Calculated net spin moment per atom, degree of spin polarisation near the Fermi level and Fermi velocity of crystals of space group P4/mmm

For 14 crystals of space group P4/mmm we calculated the net spin moment per atom, degree of spin polarisation near the Fermi level and Fermi velocity with LDA in GPAW 26.7.0, and the results are in the table below. The crystal structures had been relaxed with PBEsol before these calculations.

| crystal | net moment per atom (μB) | degree of spin polarisation (%) | mean Fermi velocity (×10⁵ m/s) |
|---|---|---|---|
| MnSn2 | 0.9 | 6.0 | 4.478 |
| ZnFeO2 | 0.7 | 58.7 | 3.673 |
| CuAg2Rh | 0.1 | 16.7 | 3.627 |
| CdFeO2 | 0.7 | 61.5 | 3.515 |
| LaMnZn2 | 0.8 | 10.2 | 3.418 |
| FeNiPt2 | 1.1 | 52.8 | 3.227 |
| CoNi | 1.1 | 72.5 | 3.161 |
| FeCo2Ni | 1.5 | 38.0 | 2.951 |
| MnAl2 | 0.2 | 24.2 | 2.826 |
| Ca2CoAg | 0.1 | 56.9 | 2.477 |
| AlFe2Ir | 0.3 | 21.7 | 2.419 |
| AlFe2Co | 1.3 | 48.8 | 2.310 |
| AlFe2Rh | 1.0 | 15.7 | 2.246 |
| V2MnCo | 0.3 | 11.7 | 2.223 |

The degree of spin polarisation near the Fermi level ranges from 6.0 % for MnSn2 up to 72.5 % for CoNi. Sorting by net spin moment per atom does not bring the degree of spin polarisation near the Fermi level into any recognisable order.